## Computed change in volume per atom, maximum gap near the Fermi level and distance to the site's neighbours for point defects in crystals that contain yttrium

We tabulate the change in volume per atom, maximum gap near the Fermi level and distance to the site's neighbours for 13 point defects in crystals that contain yttrium. Every entry was calculated. The method is r2SCAN, and the program is GPAW.

| crystal | crystal structure | defect | change in volume (%) | max. gap near the Fermi level (eV) | mean distance to neighbours (Å) |
|---|---|---|---|---|---|
| YScO3 | R3c | 16.7% Cl | 15.3 | 4.5 | 2.691 |
| Cs2NaYF6 | Fm-3m | 16.7% S | 13.9 | 4.3 | 2.725 |
| Na3CaYSe4 | P-43m | Lu-doped, cell of 36 atoms | -0.6 | 3.0 | 2.723 |
| Y2O3 | P-3m1 | 16.7% N | 1.6 | 2.8 | 2.580 |
| YF3 | ReO3 type | Mn-doped, cell of 32 atoms | -3.7 | 2.8 | 2.005 |
| YAl3O6 | R3 | 16.7% Ge | 6.7 | 2.3 | 2.175 |
| YBi2ClO4 | P4/mmm | I-doped, cell of 32 atoms | 3.1 | 1.8 | 3.658 |
| YSc2InN4 | P2/m | 25% O | -0.6 | 1.4 | 2.358 |
| CsY2AsC | P4mm | 25% Ca, +1% biaxial strain in the (001) plane | -0.2 | 0.8 | 2.587 |
| Y3Sc4N7 | C2/m | 14.3% O | -0.9 | 0.7 | 2.373 |
| Y2CdP2Br2 | R3m | 25% Se | -2.5 | 0.6 | 2.856 |
| YPtSb | half-Heusler | 12.5% Ge | -0.9 | 0.5 | 2.801 |
| YSc6N7 | C2/m | 14.3% S | 7.1 | 0.5 | 2.504 |

The distance to the site's neighbours ranges from 2.005 Å to 3.658 Å. The low end is Mn-doped YF3. The high end is I-doped YBi2ClO4. There is no clear trend of the change in volume per atom with the distance to the site's neighbours in this table. Compare Cs2NaYF6 with 16.7% S with Lu-doped Na3CaYSe4. Their distances to the site's neighbours are close, 2.725 Å and 2.723 Å. Their changes in volume per atom are not, 13.9 % and -0.6 %.